## Crystals that contain hafnium and their mean nearest-neighbour distance and longitudinal speed of sound

Below you will find 11 crystals that contain hafnium. Their mean nearest-neighbour distance and longitudinal speed of sound were computed with rev-vdW-DF2 in CP2K 2026.2.

| crystal | mean nearest-neighbour distance (Å) | longitudinal speed of sound (km/s) |
|---|---|---|
| HfSnTe2S2 (Imma) | 2.6769 | 3.05 |
| HfN (rock salt) | 2.2550 | 6.01 |
| HfRu (CsCl type) | 2.7981 | 4.97 |
| HfOs (CsCl type) | 2.7997 | 4.69 |
| HfNbCN (P4/mmm) | 2.2387 | 7.04 |
| HfSe2 (Pa-3) | 2.7000 | 4.16 |
| HfNbC2 (P4/mmm) | 2.2706 | 7.27 |
| HfTiN2 (P4/mmm) | 2.1930 | 7.16 |
| SrHfO3 (cubic perovskite) | 2.2248 | 6.42 |
| CaHfAs2 (R-3m) | 2.7912 | 4.61 |
| SrHfN2 (R-3m) | 2.3477 | 6.11 |

Crystals with a larger mean nearest-neighbour distance tend to have a lower longitudinal speed of sound, though not in every case. Not every pair follows this. For HfRu the mean nearest-neighbour distance is 2.7981 Å and the longitudinal speed of sound is 4.97 km/s. For HfSnTe2S2 they are 2.6769 Å and 3.05 km/s. So the larger mean nearest-neighbour distance here comes with the higher longitudinal speed of sound. We see the same kind of exception with HfNbC2 and SrHfO3. With 2.2706 Å, HfNbC2 has a larger mean nearest-neighbour distance than SrHfO3 at 2.2248 Å, but HfNbC2 has a longitudinal speed of sound of 7.27 km/s, which is higher than the 6.42 km/s found for SrHfO3. Crystals that contain nitrogen (4 of them) have a mean longitudinal speed of sound of 6.58 km/s, whereas the other crystals average 5.02 km/s.